### Substitution energy and density of states near the Fermi level of phosphorus-doped crystals

8 phosphorus-doped crystals, substitution energy and density of states near the Fermi level. All values calculated with PBEsol in VASP.

```
crystal    crystal structure                            defect  substitution energy (eV)  DOS within 0.4 eV of the Fermi level (states/eV per atom)
Si3Sn2                  R-3m         P-doped, cell of 30 atoms                     -0.39                                                       0.17
Mo5SiB2               I4/mcm         P-doped, cell of 32 atoms                      0.35                                                       0.63
NbMoCN                  P3m1         P-doped, cell of 36 atoms                      0.28                                                       0.31
TiTaC2                  R-3m         P-doped, cell of 28 atoms                      1.40                                                       0.31
Si5Ge2C                 Pmm2         P-doped, cell of 32 atoms                      0.25                                                       0.10
Sc7Cl10                 C2/m         P-doped, cell of 34 atoms                      2.64                                                       0.60
TiPtTeSe3                  –  P-doped, sheet, cell of 36 atoms                      0.75                                                       0.24
IrO2                    Pa-3         P-doped, cell of 24 atoms                      1.77                                                       0.58
```

In most cases, the higher the substitution energy, the higher the density of states near the Fermi level. P-doped TiTaC2 and P-doped Mo5SiB2 depart from this. The substitution energy of P-doped TiTaC2 is higher (1.40 eV against 0.35 eV), but its density of states near the Fermi level is lower (0.31 states/eV per atom against 0.63 states/eV per atom). The highest density of states near the Fermi level belongs to P-doped Mo5SiB2, at 0.63 states/eV per atom. The lowest belongs to P-doped Si5Ge2C, at 0.10 states/eV per atom. Of the crystals listed, 3 contain carbon. Their mean density of states near the Fermi level is 0.24 states/eV per atom, against 0.44 states/eV per atom for the others. Charge state: neutral. Reference for atoms added or removed: the pure elements.